## Films that contain sulfur: density of states near the Fermi level and work function

We used Quantum ESPRESSO with PBE to calculate the density of states near the Fermi level and work function of 11 films that contain sulfur. The table shows what came out.

<table>
<tr><th>crystal</th><th>crystal structure</th><th>film</th><th>DOS within 0.2 eV of the Fermi level (states/eV per atom)</th><th>work function (eV)</th></tr>
<tr><td>Ir3Te4S2(100)</td><td>–</td><td>10 Å, S at the surface</td><td>0.677</td><td>5.3</td></tr>
<tr><td>CoSbS(100)</td><td>Pmn2_1</td><td>7.3 Å</td><td>0.747</td><td>4.8</td></tr>
<tr><td>Ge3Pb3S2O10(010)</td><td>–</td><td>10 Å, S at the surface</td><td>0.178</td><td>6.2</td></tr>
<tr><td>Al2Ni7S6(10-11)</td><td>–</td><td>12 Å, Al at the surface</td><td>0.548</td><td>5.2</td></tr>
<tr><td>Zr3P2S(110)</td><td>–</td><td>8 Å, P at the surface</td><td>0.540</td><td>3.7</td></tr>
<tr><td>TaS(11-20)</td><td>WC type</td><td>8.2 Å</td><td>0.722</td><td>4.0</td></tr>
<tr><td>ZrS(110)</td><td>–</td><td>8 Å, S at the surface</td><td>0.559</td><td>3.0</td></tr>
<tr><td>YS(001)</td><td>rock salt</td><td>16.6 Å</td><td>0.408</td><td>2.4</td></tr>
<tr><td>Ni2AsPS2(001)</td><td>P2_1</td><td>11.3 Å</td><td>0.493</td><td>4.9</td></tr>
<tr><td>Ir2SO3(100)</td><td>–</td><td>9 Å, S at the surface</td><td>0.534</td><td>5.4</td></tr>
<tr><td>ScIn2S3(001)</td><td>–</td><td>8 Å, In at the surface</td><td>0.921</td><td>4.5</td></tr>
</table>

The density of states near the Fermi level ranges from 0.178 states/eV per atom for Ge3Pb3S2O10(010) up to 0.921 states/eV per atom for ScIn2S3(001). In this table we could not see any clear relation between the work function and the density of states near the Fermi level.